Results for films that contain silicon: surface energy, work function, mean nearest-neighbour distance and density of states near the Fermi level

This table contains 8 films that contain silicon. Their surface energy, work function, mean nearest-neighbour distance and density of states near the Fermi level were not taken from experiment but calculated with PBEsol in VASP 6.6.1.

<table>
<tr><th>crystal</th><th>crystal structure</th><th>film</th><th>surface energy (J/m²)</th><th>work function (eV)</th><th>mean nearest-neighbour distance (Å)</th><th>DOS within 0.2 eV of the Fermi level (states/eV per atom)</th></tr>
<tr><td>SiC(100)</td><td>Ama2</td><td>7.2 Å</td><td>0.8</td><td>4.65</td><td>1.719</td><td>0.2</td></tr>
<tr><td>Pt2Si(101)</td><td>I4/mmm</td><td>6.6 Å</td><td>1.5</td><td>5.06</td><td>2.395</td><td>0.2</td></tr>
<tr><td>MoSi2(001)</td><td>I4/mmm</td><td>15.6 Å</td><td>2.6</td><td>4.51</td><td>2.556</td><td>0.3</td></tr>
<tr><td>WSi2(001)</td><td>I4/mmm</td><td>15.6 Å</td><td>2.8</td><td>4.53</td><td>2.566</td><td>0.4</td></tr>
<tr><td>CoPdSi2(001)</td><td>P2_1</td><td>4.6 Å</td><td>1.2</td><td>4.79</td><td>2.326</td><td>0.5</td></tr>
<tr><td>TiSi2(001)</td><td>Fddd</td><td>4.2 Å</td><td>2.1</td><td>4.06</td><td>2.472</td><td>0.8</td></tr>
<tr><td>HfMoSi(010)</td><td>Pnma</td><td>5.2 Å</td><td>2.9</td><td>4.09</td><td>2.566</td><td>0.9</td></tr>
<tr><td>Ti2Ni2SiGe(100)</td><td>Pmn2_1</td><td>7.3 Å</td><td>2.6</td><td>4.50</td><td>2.360</td><td>1.0</td></tr>
</table>

In general, a higher density of states near the Fermi level goes with a smaller work function in this table, although the relation does not hold for every pair. One deviation is found for CoPdSi2(001) and MoSi2(001). The density of states near the Fermi level is 0.5 states/eV per atom for CoPdSi2(001) and 0.3 states/eV per atom for MoSi2(001), while the work function is 4.79 eV and 4.51 eV, so the work function of CoPdSi2(001) is larger despite its higher density of states near the Fermi level.